# Crystals that contain aluminium: minimum direct gaps

The following values of minimum direct gaps were calculated for 8 crystals that contain aluminium with PBEsol0, using PySCF. The crystal structures had been relaxed beforehand with PBEsol. The mean atomic mass in the table is taken from the chemical formula, not from the calculations.

| crystal | minimum direct gap (eV) | mean atomic mass (u) |
|---|---|---|
| ScAlN2 (P3m1) | 5.289 | 24.99 |
| GaAlN2 (P3m1) | 4.796 | 31.18 |
| Sc2AlN3 (P-3m1) | 3.695 | 26.49 |
| GaAlP2 (P3m1) | 3.026 | 39.66 |
| InAlN2 (P3m1) | 2.724 | 42.45 |
| GaAlAs2 (P3m1) | 1.998 | 61.64 |
| Al2SbAs (R3m) | 1.684 | 62.66 |
| GaAlSb2 (P3m1) | 1.263 | 85.06 |

The largest minimum direct gap in the table belongs to ScAlN2, at 5.289 eV. The smallest minimum direct gap belongs to GaAlSb2, at 1.263 eV. As a rule, though with exceptions, the crystals with a larger minimum direct gap have a lower mean atomic mass. The tendency does not hold for GaAlN2 and Sc2AlN3. The minimum direct gap of GaAlN2 is larger, 4.796 eV against 3.695 eV, but its mean atomic mass, 31.18 u, is higher than that of Sc2AlN3, 26.49 u. In the series GaAlN2 4.796 eV, GaAlP2 3.026 eV, GaAlAs2 1.998 eV, GaAlSb2 1.263 eV, one element is replaced by the next one down its group, and the minimum direct gap falls at each step. Crystals that contain nitrogen, 4 in number, average a minimum direct gap of 4.126 eV. The rest average 1.993 eV.